### Volumes per atom of crystals of space group R-3m from calculation

We calculated the volumes per atom of 12 crystals of space group R-3m with PBE as implemented in VASP, and the table that follows reports the values obtained. No calculation was needed for the mean atomic mass, which is obtained directly from the chemical formula.

| crystal | mean atomic mass (u) | volume per atom (Å³) |
|---|---|---|
| BeHN2 | 9.51 | 6.1 |
| ZnCd3Te2 | 109.63 | 46.9 |
| PrInBr4 | 95.89 | 36.6 |
| Si2BiTe5 | 112.89 | 38.8 |
| Mg2ZnS3 | 35.03 | 24.2 |
| K3TbTe2 | 88.57 | 35.4 |
| RbCrP2 | 49.85 | 22.3 |
| Mg2PtB6 | 34.28 | 13.7 |
| Ga2InO | 67.57 | 21.4 |
| SrWN2 | 74.87 | 15.3 |
| Cd2Te | 117.47 | 29.5 |
| KP3 | 33.00 | 34.1 |

A general tendency emerges from the data, in that a larger volume per atom is usually found in crystals with a higher mean atomic mass. An exception to the trend appears when SrWN2 is compared with KP3. The mean atomic mass of SrWN2, 74.87 u, is higher than that of KP3, 33.00 u, and still its volume per atom is smaller, 15.3 Å³ against 34.1 Å³. The calculated volume per atom reaches its largest value for ZnCd3Te2, namely 46.9 Å³, and its smallest for BeHN2, namely 6.1 Å³.